Net spin moment per atom and formation energy in crystals of four elements

Using GPAW and PBEsol, I worked out the net spin moment per atom and formation energy of 15 crystals of four elements. The results are gathered in the table. Unlike the other values, the mean atomic mass comes straight from the chemical formula.

| crystal | structure | net moment per atom (μB) | formation energy (eV/atom) | mean atomic mass (u) |
|---|---|---|---|---|
| Fe7CoNi5Pt | P4mm | 1.66 | -0.035 | 67.0 |
| Co2NiCuPt2 | Pmm2 | 0.83 | -0.039 | 105.0 |
| Sr2FeCoO6 | P4/mmm | 0.59 | -1.930 | 38.6 |
| Mn3Al5CdCu3 | P4mm | 0.55 | -0.167 | 50.2 |
| Hf2NbFeO8 | Cmm2 | 0.42 | -2.765 | 52.8 |
| FeCo2Ni2W3 | Cmm2 | 0.27 | 0.024 | 105.3 |
| Fe2Sb2PS | Pm | 0.18 | -0.356 | 69.7 |
| Ta3V2CrC6 | C2/m | 0.11 | -0.444 | 64.1 |
| Cs4NiAs2Cl12 | R-3m | 0.11 | -1.357 | 61.3 |
| CdCu3Sn2O8 | Imm2 | 0.07 | -1.072 | 47.7 |
| Co5Ni2Si2Ge2 | P3m1 | 0.06 | -0.339 | 55.8 |
| Hf2TiWO8 | Pm | 0.06 | -2.929 | 59.7 |
| Ti2Al8NiCu | P4/mmm | 0.05 | -0.043 | 36.2 |
| ZrMnIn2Te4 | I-42m | 0.00 | -0.257 | 110.8 |
| MnIn2SnTe4 | I-42m | 0.00 | -0.090 | 114.2 |

I looked for a link between the net spin moment per atom and the formation energy in these crystals and did not find a clear one. The 5 crystals that contain cobalt have a mean net spin moment per atom of 0.68 μB, the others one of 0.15 μB.